We calculated the formation energy, volume per atom and maximum atomic spin moment of 10 crystals that contain cadmium with PBE+U, running the calculations in VASP. The table gathers the results. Unlike the other values, the mean atomic mass is simply worked out from the formula of each crystal.

```
crystal                 formation energy (eV/atom)  volume per atom (Å³)  max. spin moment of an atom (μB)  mean atomic mass (u)
YCr2CdO6 (Pm)                                -2.47                  11.2                               2.9                  40.1
TiMnCdO4 (Imma)                              -2.47                  12.8                               4.6                  39.9
CsGdCdSe3 (Cmcm)                             -1.60                  33.5                               6.9                 106.6
Cd2CoBiO6 (Cmc2_1)                           -1.31                  13.6                               2.9                  58.9
BaCdFe4O8 (Imm2)                             -1.85                  14.5                               4.1                  42.9
EuIn2Cd2Cu4 (P6_3/mmc)                       -0.02                  20.9                               6.7                  95.6
Mn3CdO7 (R-3)                                -1.76                  12.5                               3.2                  35.4
Gd2Cd8Ag3 (I-42m)                            -0.12                  23.3                               7.0                 118.3
K2CrCdF7 (Imma)                              -2.97                  16.6                               2.9                  34.1
Li2V2CdO7 (I4/mmm)                           -2.12                  10.5                               0.0                  28.3
```

- There is a tendency here, though not a strict law. A higher mean atomic mass generally goes with a higher formation energy.
- Not every pair follows this rule. YCr2CdO6 has a higher mean atomic mass than Mn3CdO7 (40.1 u against 35.4 u), yet its formation energy is lower: -2.47 eV/atom against -1.76 eV/atom.
- Of all the crystals listed, EuIn2Cd2Cu4 has the highest formation energy and K2CrCdF7 the lowest formation energy, with -0.02 eV/atom and -2.97 eV/atom.